# Crystals that contain gallium: calculated Poisson's ratio, mean nearest-neighbour distance, estimated Vickers hardness and transverse speed of sound

We calculated the Poisson's ratio, mean nearest-neighbour distance, estimated Vickers hardness and transverse speed of sound of 7 crystals that contain gallium with LDA in CP2K 2026.2. The results are collected in the table.

```
crystal               Poisson's ratio  mean nearest-neighbour distance (Å)  estimated Vickers hardness (GPa)  transverse speed of sound (km/s)
AlGa2N3 (I-4m2)                 0.259                                1.908                             17.38                               4.7
Ga4As3P (P-43m)                 0.241                                2.388                              7.32                               3.1
AlGaAsP (I2_12_12_1)            0.253                                2.377                              7.28                               3.5
Ga3Sb2P (Imm2)                  0.244                                2.438                              6.05                               2.7
Al3GaSbAs3 (R3m)                0.255                                2.458                              6.00                               3.0
GaIn2As3 (P3m1)                 0.284                                2.525                              4.77                               2.4
AlGa2In3Sb6 (P31m)              0.277                                2.676                              3.92                               2.2
```

AlGa2In3Sb6 shows the largest mean nearest-neighbour distance in the table, 2.676 Å, while AlGa2N3 shows the smallest, 1.908 Å. As a tendency, the mean nearest-neighbour distance is smaller for the crystals with a higher transverse speed of sound. Al3GaSbAs3 does not follow this tendency: its transverse speed of sound is higher than that of Ga3Sb2P (3.0 km/s compared with 2.7 km/s), yet its mean nearest-neighbour distance is larger (2.458 Å compared with 2.438 Å).